Crystals that contain silicon: minimum optical phonon frequency, maximum zone-centre phonon frequency without LO shift and density of states near the Fermi level

For 11 crystals that contain silicon, the minimum optical phonon frequency, maximum zone-centre phonon frequency without LO shift and density of states near the Fermi level given here were calculated with PBEsol, using the unnamed code.

| crystal | structure | min. optical phonon at Γ (cm⁻¹) | max. phonon at Γ, no LO shift (cm⁻¹) | DOS within 0.2 eV of the Fermi level (states/eV per atom) |
|---|---|---|---|---|
| Ta4Si3Ge | Pmmm | -97.9 | 403.9 | 0.42 |
| Nb2Si2C3 | I4/mmm | 38.1 | 726.8 | 0.49 |
| ZrTiSi2 | Pmmm | 61.1 | 373.6 | 0.51 |
| Si5Pb3 | Pmm2 | 13.0 | 442.1 | 0.28 |
| TaWSiC | Pmm2 | 97.4 | 669.3 | 0.41 |
| TiSi2 | Fddd | 188.9 | 440.8 | 0.36 |
| TiPtSiGe | Pmn2_1 | 85.0 | 370.4 | 0.38 |
| WSi2 | Fddd | 160.5 | 406.0 | 0.31 |
| LuSi | Cmcm | 110.0 | 371.9 | 0.46 |
| V2Si3Ge | Amm2 | 171.5 | 382.2 | 0.41 |
| MoSi2 | Cmcm | 151.1 | 358.6 | 0.39 |

No clear connection between the maximum zone-centre phonon frequency without LO shift and the minimum optical phonon frequency can be seen among these crystals. Ta4Si3Ge and WSi2 have nearly the same maximum zone-centre phonon frequency without LO shift, 403.9 cm⁻¹ and 406.0 cm⁻¹, but clearly different minimum optical phonon frequencies, -97.9 cm⁻¹ and 160.5 cm⁻¹.

Negative entries in the phonon table are used to denote imaginary frequencies. Where such a frequency appears, the structure is not stable as given.